# Crystals that contain aluminium: computed effective electron mass and minimum direct gap

Below are the effective electron mass and minimum direct gap of 7 crystals that contain aluminium. These were computed, not measured. We used PBEsol as run in VASP.

```
crystal	structure	electron mass (mₑ)	minimum direct gap (eV)
Sc3Al3Ga2As8	Cmm2	0.24	0.588
Sc3Al3Ga2N8	Pm	0.30	2.805
YAlO3	Cm	0.40	3.648
YAlInN3	P2_1	0.37	2.179
YAl4Ga3N8	Pm	0.25	2.581
NbAl2SbO8	Cm	0.60	3.086
AlIn5AsP5	P3m1	0.05	0.457
```

We saw a tendency in the table. Where the effective electron mass was larger, the minimum direct gap was mostly larger too. YAlInN3 went against this. Its effective electron mass was larger than that of Sc3Al3Ga2N8 (0.37 mₑ against 0.30 mₑ). Yet its minimum direct gap was smaller: 2.179 eV against 2.805 eV. The largest effective electron mass belonged to NbAl2SbO8. It came to 0.60 mₑ. The smallest belonged to AlIn5AsP5, at 0.05 mₑ.